Below are 12 crystals that contain nitrogen with their density, band gap and mean nearest-neighbour distance, each calculated with r2SCAN+D4 using the unnamed plane-wave code.

| crystal | density (g/cm³) | band gap (eV) | mean nearest-neighbour distance (Å) |
|---|---|---|---|
| InN (zinc blende) | 6.9 | 0.0 | 2.1589 |
| GaInN2 (P-4m2) | 6.7 | 0.7 | 2.0104 |
| LaN2 (I4/mmm) | 6.4 | 0.0 | 1.6924 |
| InAlN2 (Cm) | 5.5 | 1.7 | 1.9530 |
| AlGa2AsN4 (P-4m2) | 5.1 | 0.0 | 1.9527 |
| Ca4InAuN2 (Amm2) | 5.0 | 0.0 | 2.4761 |
| HgH4C3I2N (P-1) | 4.3 | 2.5 | 1.5586 |
| CaMg2N2 (P-3m1) | 3.0 | 2.8 | 2.2061 |
| Mg3N2 (R-3c) | 2.8 | 1.9 | 2.0831 |
| AlB3N4 (Imm2) | 2.4 | 3.1 | 1.4946 |
| LiBeN (P2_1/c) | 2.0 | 3.2 | 1.7628 |
| H4C9N2O (C2/m) | 1.7 | 1.7 | 1.2009 |

The 4 crystals that contain indium have a mean band gap of 0.6 eV, the others a mean of 1.9 eV. In most pairs of crystals, the one with the higher density has the smaller band gap.

One exception involves CaMg2N2 and H4C9N2O. The density of CaMg2N2 (3.0 g/cm³) exceeds that of H4C9N2O (1.7 g/cm³), while its band gap (2.8 eV) is larger than that of H4C9N2O (1.7 eV). Another exception appears with AlGa2AsN4 and GaInN2. Although GaInN2 has the higher density, 6.7 g/cm³ compared with 5.1 g/cm³ for AlGa2AsN4, its band gap of 0.7 eV is larger than that of AlGa2AsN4, which is 0.0 eV.

These calculations say nothing about whether every crystal listed here can be made, and some are known only on paper.